The data set covers 6 films with (010) faces that contain niobium. For each of them it gives the work function and density of states near the Fermi level, calculated with PBE using CP2K. These calculations start from structures that had already been relaxed with PBEsol.

| crystal | crystal structure | film | work function (eV) | DOS within 0.2 eV of the Fermi level (states/eV per atom) |
|---|---|---|---|---|
| TaNb(010) | Cmmm | 9.3 Å | 4.81 | 1.211 |
| Nb2GeS(010) | Imm2 | 3.5 Å | 4.71 | 0.822 |
| NbW2MoSi8(010) | Cmmm | 4.0 Å | 4.48 | 1.033 |
| TaNbW2Si8(010) | Cmm2 | 12.0 Å | 4.39 | 0.453 |
| Ti2NbW3C6(010) | C2/m | 9.2 Å | 4.26 | 0.418 |
| Ti2Nb3CN4(010) | Immm | 6.5 Å | 3.09 | 0.421 |

On the whole, density of states near the Fermi level follows work function: where the work function is larger, the density of states near the Fermi level tends to be higher. For Nb2GeS(010) and NbW2MoSi8(010) the tendency is reversed: work function 4.71 eV against 4.48 eV, density of states near the Fermi level 0.822 states/eV per atom against 1.033 states/eV per atom, so Nb2GeS(010) has the larger work function but the lower density of states near the Fermi level.